Listed here are work function, density of states near the Fermi level and net spin moment per atom for 12 films that contain nickel. The values were obtained from calculations with LDA in SIESTA 5.4.2. The geometries used here were obtained from an earlier relaxation with PBE.

```
crystal        crystal structure                    film  work function (eV)  DOS within 0.2 eV of the Fermi level (states/eV per atom)  net moment per atom (μB)
NiPt(110)                 P4/mmm                   3.8 Å               5.432                                                        1.8                     0.607
Ni2Au(100)                  C2/m                  19.6 Å               5.307                                                        1.6                     0.369
Ni3Pt(111)            Cu3Au type                   4.2 Å               5.302                                                        2.0                     0.624
Ni2Pd(11-20)                   –  8 Å, Pd at the surface               5.053                                                        2.0                     0.588
FeNi(101)                 P4/mmm                   6.2 Å               5.025                                                        1.0                     1.678
Fe3Ni2Pt(100)               Cmmm                   5.5 Å               4.742                                                        1.1                     1.787
FeNiPt(11-20)               P3m1                   4.0 Å               4.709                                                        1.2                     1.363
MnNi2Sn(110)             Heusler                   6.4 Å               4.608                                                        0.6                     1.110
Fe2Ni3(001)                 Immm                   6.3 Å               4.550                                                        1.2                     1.524
FeCoNi(100)                 I4mm                   6.2 Å               4.383                                                        1.1                     1.724
Fe2CoNi(100)                Imm2                   3.7 Å               4.229                                                        1.2                     2.098
Fe3Ni2(0001)                R-3m                   8.2 Å               3.649                                                        1.4                     1.970
```

The net spin moment per atom is largest for Fe2CoNi(100) and smallest for Ni2Au(100), with values of 2.098 μB and 0.369 μB respectively. Crystals with a larger work function mostly have a smaller net spin moment per atom. An exception is seen for FeNi(101) and MnNi2Sn(110): FeNi(101) has the larger work function of the two (5.025 eV against 4.608 eV), yet its net spin moment per atom is larger (1.678 μB against 1.110 μB). A similar work function, 5.053 eV for Ni2Pd(11-20) and 5.025 eV for FeNi(101), is accompanied by a clearly different net spin moment per atom: 0.588 μB and 1.678 μB respectively.